For 7 crystals of space group Imm2 that contain tin the mean nearest-neighbour distance and density were computed with HSE06, using the unnamed code, and the results are listed below. The average atomic mass is just a consequence of the composition, so it is not an output of the calculations.

| crystal | mean nearest-neighbour distance (Å) | density (g/cm³) | mean atomic mass (u) |
|---|---|---|---|
| SiGe3Sn2 | 2.488 | 5.143 | 80.6 |
| Ge5Sn | 2.490 | 5.377 | 80.3 |
| Ge3Sn2C | 2.229 | 5.876 | 77.9 |
| MgSn2Pb2Se5 | 2.905 | 6.603 | 107.1 |
| Ag7AuSn | 2.916 | 10.822 | 119.0 |
| Ag4Au4Sn | 2.911 | 13.583 | 148.7 |
| Ag2Au6Sn | 2.916 | 15.436 | 168.5 |

- The highest density in the table belongs to Ag2Au6Sn (15.436 g/cm³), and the lowest to SiGe3Sn2 (5.143 g/cm³).
- If you compare mean atomic masses and densities, the crystals with the higher mean atomic masses mostly also have the higher densities.
- SiGe3Sn2 goes against this. Its mean atomic mass is higher than that of Ge3Sn2C (80.6 u against 77.9 u), yet its density is lower (5.143 g/cm³ against 5.876 g/cm³).
- Although SiGe3Sn2 has the heavier atoms, it is less dense than Ge3Sn2C. This comes down to volume. Each atom in SiGe3Sn2 occupies 26.0 Å³, compared with 22.0 Å³ in Ge3Sn2C, and the larger volume more than offsets the higher mass.
- If you take only the 3 crystals that contain gold, their mean density is 13.280 g/cm³. For the others it is 5.750 g/cm³.